**Results for films with (010) faces: density of states near the Fermi level and surface energy**

Runs with r2SCAN in the unnamed plane-wave code give the density of states near the Fermi level and surface energy of 11 films with (010) faces shown below.

```
crystal        crystal structure    film  DOS within 0.2 eV of the Fermi level (states/eV per atom)  surface energy (J/m²)
Cu2GeTe3(010)               Imm2   6.3 Å                                                       0.30                  0.345
HfWO4(010)                Pmn2_1   9.8 Å                                                       0.32                  1.343
NiPdSiGe(010)             Pmn2_1  11.5 Å                                                       0.49                  1.474
NiPtSiGe(010)             P2_1/m   5.4 Å                                                       0.53                  1.541
NiPdGe2(010)              Pmn2_1  11.2 Å                                                       0.42                  1.576
ZrPtSi2(010)              Pmn2_1  11.5 Å                                                       0.36                  1.857
TiSiGe(010)                 Fdd2   6.5 Å                                                       0.91                  1.862
NiCu2(010)                  Immm  10.6 Å                                                       0.70                  2.090
VCrAs2(010)               Pmc2_1   6.2 Å                                                       0.81                  2.272
ZrHfN2(010)                 C2/m   6.4 Å                                                       0.51                  2.559
VCoSi(010)                  Pnma   5.3 Å                                                       1.27                  3.189
```

Of all entries, Cu2GeTe3(010) shows the lowest density of states near the Fermi level, 0.30 states/eV per atom, and VCoSi(010) the highest density of states near the Fermi level, 1.27 states/eV per atom. As a rule, where the density of states near the Fermi level is higher, the surface energy is higher too.

Exceptions exist, among them TiSiGe(010) and ZrHfN2(010). The density of states near the Fermi level of TiSiGe(010) is higher (0.91 states/eV per atom versus 0.51 states/eV per atom), while its surface energy is lower (1.862 J/m² versus 2.559 J/m²). A further exception involves NiPdSiGe(010) and ZrPtSi2(010). Of the two, NiPdSiGe(010) has the higher density of states near the Fermi level (0.49 states/eV per atom versus 0.36 states/eV per atom) and yet the lower surface energy (1.474 J/m² versus 1.857 J/m²).